## Table of ionisation energy and electron affinity: films that contain silicon

Calculated with PBE in SIESTA, the ionisation energy and electron affinity of 6 films that contain silicon are listed here. Structures come from an earlier relaxation with r2SCAN.

| crystal | crystal structure | film | ionisation energy (eV) | electron affinity (eV) |
|---|---|---|---|---|
| BaSrSi4(110) | C222_1 | 13.3 Å | 3.01 | 2.97 |
| SiSn(010) | Imm2 | 11.1 Å, H-capped | 4.56 | 3.73 |
| Si3Sn(11-20) | P3m1 | 8.0 Å, H-capped | 4.71 | 3.16 |
| Rb2SiI5Br(100) | I4mm | 15.8 Å | 5.39 | 4.96 |
| LaTaSiGeO8(100) | I-4m2 | 3.5 Å | 6.48 | 4.66 |
| HfSiO4(010) | Cmmm | 13.1 Å | 7.10 | 5.51 |

Broadly, electron affinity rises with ionisation energy. The tendency fails for Si3Sn(11-20) and SiSn(010): ionisation energy 4.71 eV against 4.56 eV, electron affinity 3.16 eV against 3.73 eV. The crystal with the higher ionisation energy, Si3Sn(11-20), has the smaller electron affinity. HfSiO4(010) has the largest electron affinity in the table, 5.51 eV. The smallest belongs to BaSrSi4(110), with 2.97 eV.